For 18 crystals that contain selenium, volume per atom and density were calculated with r2SCAN+D3(BJ) using the unnamed code. The results are given below. The column for mean atomic mass is computed from the formula alone.

\begin{tabular}{lrrr}
\hline
crystal & volume per atom (Å³) & density (g/cm³) & mean atomic mass (u) \\
\hline
CdAsSe3 (R-3) & 25.745 & 5.5 & 84.8 \\
GeSnSeS3 (P1) & 26.314 & 3.9 & 61.1 \\
Ga4Se3S (Pm) & 23.809 & 4.8 & 68.5 \\
MgAsSe3 (R-3) & 24.699 & 4.5 & 67.2 \\
InSe (C2/m) & 26.845 & 6.0 & 96.9 \\
AlSe (C2/m) & 26.256 & 3.4 & 53.0 \\
ZnHgTeSe (P3m1) & 28.440 & 6.9 & 118.1 \\
Cu2ZnSnSe4 (I-4) & 22.701 & 5.7 & 78.4 \\
ZrHf2Se2S4 (C2/m) & 23.570 & 5.7 & 81.6 \\
Li2Se (antifluorite) & 17.297 & 3.0 & 31.0 \\
Sc5SbTe7Se2 (P3m1) & 28.865 & 5.4 & 93.2 \\
MgSiSe3 (R-3) & 20.862 & 4.6 & 57.9 \\
HgSe (P3\_221) & 26.382 & 8.8 & 139.8 \\
Sb2TeSe2 (R3m) & 28.866 & 6.1 & 105.8 \\
Ga2SeS4 (C2/m) & 22.089 & 3.7 & 49.5 \\
Pt3Te4Se2 (C2/m) & 23.856 & 9.7 & 139.3 \\
GaInAg2Se4 (I-4) & 26.001 & 5.7 & 89.5 \\
Pt6Te6SeS5 (P31m) & 21.159 & 9.5 & 120.9 \\
\hline
\end{tabular}

The data show a tendency for mean atomic mass to increase with density: entries with a higher density mostly have a higher mean atomic mass. Cu2ZnSnSe4 and Sc5SbTe7Se2 do not follow this tendency. Cu2ZnSnSe4 has the higher density (5.7 g/cm³ against 5.4 g/cm³), but its mean atomic mass is lower (78.4 u against 93.2 u). Sc5SbTe7Se2 has the heavier atoms, yet it is the less dense of the two. The reason is the space they occupy: the volume per atom is 28.865 Å³ for Sc5SbTe7Se2 against 22.701 Å³ for Cu2ZnSnSe4, and density is mean atomic mass divided by volume per atom. Of the crystals listed, 5 contain tellurium. Their mean density is 7.5 g/cm³, against 5.0 g/cm³ for the others.